The table below lists the density and volume per atom I have calculated so far for 8 crystals of space group P3m1, using AM05 in VASP. Mean atomic masses follow from the formulas alone. They are not output of the calculations.

```
crystal    density (g/cm³)  mean atomic mass (u)  volume per atom (Å³)
TiTaMo                11.1                108.26                 16.24
Ge6SnPb                5.9                 95.21                 26.73
BaZnSe2                4.5                 90.16                 33.38
In2AsN                 6.2                 79.64                 21.35
Zn6TeSeS4              4.7                 60.59                 21.29
Zn3HgO4                7.3                 57.59                 13.09
NbVCN                  7.3                 42.47                  9.60
Al2GaB3N6              4.0                 20.01                  8.30
```

Among these results, Al2GaB3N6 has the smallest volume per atom (8.30 Å³) and BaZnSe2 the largest volume per atom (33.38 Å³). As far as I can see, the volume per atom tends to follow the mean atomic mass: where the mean atomic mass is higher, the volume per atom is usually larger too. I note an exception in TiTaMo compared with BaZnSe2: its mean atomic mass is higher (108.26 u versus 90.16 u), while its volume per atom is smaller (16.24 Å³ versus 33.38 Å³). The 3 crystals that contain nitrogen have a mean volume per atom of 13.08 Å³, while the others average 22.15 Å³.